### Results for crystals that contain cadmium: minimum optical phonon frequency and elastic constant C11

Calculated values of minimum optical phonon frequency and elastic constant C11 are given below for 15 crystals that contain cadmium. All calculations were performed with PET-OMat-S in UPET.

```
crystal             min. optical phonon at Γ (cm⁻¹)  C11 (GPa)
Cd2SbCl (R-3m)                               −55.16      30.93
CdHgSnSe3 (P3m1)                              10.73      34.12
AlCd3 (P-6m2)                                 17.15      72.49
CdSnSb2 (R3m)                                 20.47      55.31
Rb2HfCdSe4 (P-6m2)                            21.80      36.58
MgZn3CdTe5 (R3m)                              23.86      61.17
TiCdBi2 (R-3m)                                32.81      50.51
Cd2TeSe (P-4m2)                               39.15      63.56
Mn3CdTe4 (P-3m1)                              40.49      57.67
Ca2AlCd2As (P-6)                              63.68      72.63
CdCo3O4 (P-4m2)                               65.91     174.57
ErYZnCd (F-43m)                               81.19      80.05
Cd2GePbO6 (R3)                                98.05     245.90
BeCdSi2P4 (I-4)                              102.99     130.71
CdCuO2 (P-4m2)                               135.11     226.85
```

At the top of the range in minimum optical phonon frequency stands CdCuO2 with 135.11 cm⁻¹. At the bottom stands Cd2SbCl with −55.16 cm⁻¹. In general, the elastic constant C11 is higher where the minimum optical phonon frequency is higher. Not all crystals follow this pattern. For TiCdBi2, the minimum optical phonon frequency is 32.81 cm⁻¹ and thus higher than the 17.15 cm⁻¹ of AlCd3, while the elastic constant C11 of TiCdBi2 (50.51 GPa) is lower than that of AlCd3 (72.49 GPa). A mean minimum optical phonon frequency of 99.69 cm⁻¹ is found for the 3 crystals that contain oxygen. For the others, the mean is 33.26 cm⁻¹.

Imaginary phonon frequencies are listed as negative values in the table. Where such values occur, the structure is not stable in the given form.